We calculated the effective electron mass and mean nearest-neighbour distance of 10 single layers that contain chlorine with PBE. The calculations used Quantum ESPRESSO. The table gives the results.

```
crystal	electron mass (mₑ)	mean nearest-neighbour distance (Å)
HgCl2	0.66	2.5480
CdCl2	0.48	2.6729
YCl3	2.86	2.6570
ZnCl2	0.44	2.4883
FeCl3	2.25	2.3965
MnCl2	1.43	2.5503
MgCl2	0.41	2.5258
CuCl	0.52	2.4081
InCl3	0.82	2.5604
AlCl3	0.66	2.3434
```

No clear trend connects the mean nearest-neighbour distance with the effective electron mass in this set. FeCl3 and CuCl have nearly the same mean nearest-neighbour distance, 2.3965 Å and 2.4081 Å. Their effective electron masses differ clearly: 2.25 mₑ and 0.52 mₑ.